Calculated minimum optical phonon frequency and mean nearest-neighbour distance for crystals of three elements

Below are minimum optical phonon frequency and mean nearest-neighbour distance for 14 crystals of three elements. Every value comes from PBEsol calculations done in GPAW 26.7.0.

```
crystal	min. optical phonon at Γ (cm⁻¹)	mean nearest-neighbour distance (Å)
TiSiC2 (P-4m2)	255	1.9391
ScInO3 (P6_3/mmc)	69	2.0785
NaLiS2 (P6_3/mmc)	-46	2.4289
Co2NiRu (P4/mmm)	171	2.4745
BaSrF4 (R-3m)	78	2.5284
Ta2AsP (Imm2)	131	2.5382
Hg4Se3S (P-43m)	20	2.6027
InNiSn (half-Heusler)	143	2.6541
LiCuBi (half-Heusler)	126	2.7124
NbWMo2 (Heusler)	188	2.7406
Li2AgSn (F-43m)	127	2.8102
Ca2SeS (P-6m2)	100	2.8114
NaLaS2 (R-3m)	113	2.8927
Rb4PCl (Pmn2_1)	29	3.3252
```

The highest minimum optical phonon frequency in the table belongs to TiSiC2 (255 cm⁻¹), the lowest minimum optical phonon frequency to NaLiS2 (-46 cm⁻¹). No clear relation between mean nearest-neighbour distance and minimum optical phonon frequency shows up in this table.

Imaginary frequencies are written as negative numbers in the phonon table. Any one of them shows that the structure is unstable in this form.